The work function and mean nearest-neighbour distance of films with (111) faces

For 14 films with (111) faces, the work function and mean nearest-neighbour distance were calculated with PBEsol using VASP, and the results are collected in the following table.

```
crystal         crystal structure                     film  work function (eV)  mean nearest-neighbour distance (Å)
PrPt3(111)             Cu3Au type                    4.7 Å                 3.8                                2.785
Au(111)                       bcc                    7.5 Å                 5.2                                2.728
Fe3Ni2Pt3(111)                  –   8 Å, Pt at the surface                 5.4                                2.471
Zr(111)                       fcc                    7.7 Å                 4.4                                3.067
La3Y3Mg2(111)                   –   12 Å, Y at the surface                 3.3                                3.366
NiAg3(111)                      –   9 Å, Ag at the surface                 4.7                                2.698
AuPd2(111)                      –   7 Å, Pd at the surface                 5.4                                2.776
TaCo3(111)             Cu3Au type                   10.4 Å                 5.0                                2.489
GaNi3(111)                      –   8 Å, Ga at the surface                 4.9                                2.453
GaNi6Ge(111)                    –   8 Å, Ge at the surface                 4.9                                2.464
CaCd3(111)                      –  13 Å, Ca at the surface                 3.4                                3.127
LuGa3(111)             Cu3Au type                    9.6 Å                 4.2                                2.867
Te(111)                     Pm-3m                    7.3 Å                 4.6                                3.000
VPt3(111)              Cu3Au type                    6.7 Å                 5.4                                2.671
```

As a rule, though not without exceptions, the crystals whose work function is larger are those whose mean nearest-neighbour distance is smaller. A case that does not fit is that of AuPd2(111) and GaNi3(111). The work function is 5.4 eV for AuPd2(111) and 4.9 eV for GaNi3(111), and the mean nearest-neighbour distance is 2.776 Å and 2.453 Å, so the crystal with the larger work function here has the larger mean nearest-neighbour distance. VPt3(111) also departs from the tendency. Its work function of 5.4 eV is larger than the 4.9 eV of GaNi6Ge(111), yet its mean nearest-neighbour distance, 2.671 Å, is larger than that of GaNi6Ge(111), which is 2.464 Å.